# Results for films that contain arsenic: minimum direct gap, mean nearest-neighbour distance and electron affinity

The table below gives the minimum direct gap, mean nearest-neighbour distance and electron affinity of 17 films that contain arsenic, as calculated with PBEsol in GPAW 26.7.0.

```
crystal            crystal structure                    film  minimum direct gap (eV)  mean nearest-neighbour distance (Å)  electron affinity (eV)
BiAsO4(001)                   I4_1/a                  11.6 Å                      2.7                               1.8341                   4.722
GaB2As3(110)                  Cmc2_1                   5.4 Å                      1.0                               2.0946                   4.572
ZnGeAsP(11-20)                   R3m                   7.8 Å                      0.7                               2.3160                   4.721
Al4As3P(010)                      Cm                   7.9 Å                      1.6                               2.3907                   3.967
AgAsPI(110)                     Pmm2                   5.5 Å                      0.3                               2.4094                   4.487
AlAs(11-20)                 wurtzite                  16.2 Å                      1.6                               2.4425                   3.893
AlGa2As3(010)                   Imm2                  12.1 Å                      1.3                               2.4478                   4.284
LiAsSe2(110)                    C2/m                  10.9 Å                      0.5                               2.4626                   4.608
Al5InAs6(010)                     Cm                  18.3 Å                      1.5                               2.4627                   4.413
Ga3InAs4(010)                     Cm                  10.2 Å                      1.1                               2.4690                   4.001
AlGaSbAs(11-20)                    –  8 Å, Sb at the surface                      0.9                               2.4773                   4.162
AlInSbAs(11-20)                  R3m                   8.7 Å                      1.0                               2.5440                   4.060
CdSnAs2(110)                   I-42d                   4.3 Å                      1.1                               2.5567                   4.230
Mg2AsI(11-20)                    R3m                   8.8 Å                      1.4                               2.5902                   3.792
AlIn2Sb2As(11-20)               P3m1                   8.9 Å                      0.9                               2.6288                   3.983
Tl3AsSe3(11-20)                  R3m                   9.7 Å                      1.0                               2.6631                   3.632
K4ZnAsP(11-20)                   R3m                  11.3 Å                      0.6                               2.7765                   2.211
```

The mean nearest-neighbour distance and the electron affinity broadly run in opposite directions: the crystals with a larger mean nearest-neighbour distance mostly have a smaller electron affinity. An exception is seen with CdSnAs2(110) and AlAs(11-20): CdSnAs2(110) has the larger mean nearest-neighbour distance (2.5567 Å against 2.4425 Å), yet its electron affinity (4.230 eV) is larger than that of AlAs(11-20) (3.893 eV).